Point defects in crystals that contain barium compared by distance to the site's neighbours and change in volume per atom

This table covers 9 point defects in crystals that contain barium. Its columns give the distance to the site's neighbours and change in volume per atom, computed with r2SCAN+SOC using the unnamed code.

| crystal | crystal structure | defect | mean distance to neighbours (Å) | change in volume (%) |
|---|---|---|---|---|
| BaMgF4 | Cmc2_1 | 6.25% Cl | 2.34 | 6.6 |
| Ba3SiO5 | I4/mcm | S-doped, cell of 36 atoms | 2.10 | 4.2 |
| BaIn2O4 | P2_1/m | Pb-doped, cell of 28 atoms | 2.34 | 2.1 |
| BaCu6As2 | P4/mmm | Ge-doped, cell of 36 atoms | 2.44 | 0.1 |
| BaGa6Ir | P4/mmm | K-doped, cell of 32 atoms | 3.45 | -0.4 |
| Ba2SiTe4 | P2_1/m | Sr-doped, cell of 28 atoms | 3.50 | -0.9 |
| BaTiO3 | P4mm | 12.5% Sr | 2.80 | -1.0 |
| BaMoO3 | cubic perovskite | 12.5% K | 2.85 | -1.1 |
| BaSi2 | CdI2 type | W-doped, cell of 27 atoms | 2.69 | -2.6 |

Sr-doped Ba2SiTe4 has the largest distance to the site's neighbours here, 3.50 Å. S-doped Ba3SiO5 has the smallest, 2.10 Å. Put the distance to the site's neighbours next to the change in volume per atom. Where the distance to the site's neighbours is larger, the change in volume per atom is mostly smaller. K-doped BaGa6Ir and W-doped BaSi2 break the pattern. The distance to the site's neighbours of K-doped BaGa6Ir is larger: 3.45 Å against 2.69 Å. But its change in volume per atom is larger: -0.4 % against -2.6 %. Here is another exception. Sr-doped Ba2SiTe4 has the larger distance to the site's neighbours, 3.50 Å against 2.85 Å for BaMoO3 with 12.5% K. Still, its change in volume per atom is larger: -0.9 % against -1.1 %.